# Computed values of electron affinity, surface energy, ionisation energy and minimum direct gap for films that contain indium

For 15 films that contain indium, the electron affinity, surface energy, ionisation energy and minimum direct gap were calculated with LDA, using VASP 6.6.1, and are given below.

| crystal | crystal structure | film | electron affinity (eV) | surface energy (J/m²) | ionisation energy (eV) | minimum direct gap (eV) |
|---|---|---|---|---|---|---|
| In2Si2O7(110) | C2/m | 10.3 Å | 5.23 | 1.11 | 7.608 | 2.57 |
| ScInO3(10-11) | R-3 | 13.2 Å | 4.02 | 1.90 | 6.407 | 2.55 |
| Al3In2As3P2(11-20) | R3m | 4.0 Å | 3.95 | 0.68 | 5.716 | 1.96 |
| Al2GaInO6(10-10) | P-3m1 | 8.2 Å | 4.57 | 1.33 | 6.285 | 1.83 |
| GaInSbAs(11-20) | P3m1 | 4.2 Å | 4.07 | 0.40 | 5.391 | 1.32 |
| InSb(11-20) | wurtzite | 4.5 Å | 3.93 | 0.43 | 5.177 | 1.24 |
| InP(110) | zinc blende | 12.4 Å | 4.28 | 0.79 | 5.340 | 1.06 |
| Ga2In2As3P(11-20) | R3m | 10.2 Å | 4.42 | 0.65 | 5.138 | 0.91 |
| GaInSb2(100) | Pmn2_1 | 6.6 Å | 4.63 | 0.52 | 5.096 | 0.89 |
| AlIn2As2P(010) | Cm | 6.2 Å | 4.98 | 0.81 | 5.379 | 0.85 |
| InTlTe2(101) | I4/mcm | 10.7 Å | 4.36 | 0.49 | 4.794 | 0.83 |
| AlInS3(10-10) | P6_3/mmc | 13.5 Å | 4.96 | 0.52 | 5.727 | 0.76 |
| AlGa2In2As5(010) | Cm | 6.1 Å | 5.03 | 0.77 | 5.229 | 0.62 |
| AlIn4As2P3(11-20) | R3m | 6.2 Å | 4.94 | 0.77 | 5.375 | 0.61 |
| AlIn2Sb2As(010) | Imm2 | 13.2 Å | 4.30 | 0.54 | 4.771 | 0.47 |

Crystals with a larger minimum direct gap mostly had a higher ionisation energy as well. InSb(11-20) and AlInS3(10-10) went against this. With a minimum direct gap of 1.24 eV, InSb(11-20) exceeded AlInS3(10-10), at 0.76 eV, yet the ionisation energy of InSb(11-20) was 5.177 eV and thus lower than the 5.727 eV of AlInS3(10-10). Averaged over the 3 crystals that contain oxygen, the ionisation energy was 6.767 eV. For the rest it was 5.261 eV. No crystal in the table had an ionisation energy above that of In2Si2O7(110), which was 7.608 eV, or below that of AlIn2Sb2As(010), which was 4.771 eV.